For 9 crystals that contain zirconium, we worked out the effective hole mass and minimum direct gap. The method was AM05, and the program was SIESTA. The table shows the values. Before these calculations, the structures had been relaxed with a different method, r2SCAN. The mean atomic mass follows from the formula alone. It is not a result of the calculations.

| crystal | structure | hole mass (mₑ) | minimum direct gap (eV) | mean atomic mass (u) |
|---|---|---|---|---|
| ZrHfTi2O8 | Cmm2 | 2.205 | 2.35 | 41 |
| Zr3HfO8 | C2/m | 2.165 | 3.53 | 48 |
| ZrSi2GeO8 | P3m1 | 1.931 | 4.60 | 29 |
| ZrGeO4 | Pmn2_1 | 1.795 | 1.79 | 38 |
| Ba2ZrTiO6 | P4/mmm | 1.239 | 2.28 | 51 |
| ZrTiSnPb3O9 | Cm | 0.718 | 2.85 | 68 |
| ZrO2 | fluorite | 0.700 | 3.70 | 41 |
| ZrTiPb2O6 | P4/mmm | 0.440 | 2.23 | 65 |
| ZrPtGe | half-Heusler | 0.388 | 1.88 | 120 |

There is a trend in the table. Crystals with a larger effective hole mass tend to have a lower mean atomic mass. The trend does not hold for ZrHfTi2O8 and ZrSi2GeO8. ZrHfTi2O8 has an effective hole mass of 2.205 mₑ and ZrSi2GeO8 one of 1.931 mₑ. Still, the mean atomic mass of ZrHfTi2O8 is higher: 41 u against 29 u. Zr3HfO8 and ZrGeO4 are also an exception. Zr3HfO8 has the larger effective hole mass (2.165 mₑ against 1.795 mₑ), but its mean atomic mass is higher (48 u against 38 u). In the table, the effective hole mass ranges from 0.388 mₑ for ZrPtGe to 2.205 mₑ for ZrHfTi2O8. So ZrHfTi2O8 has the largest effective hole mass and ZrPtGe the smallest effective hole mass.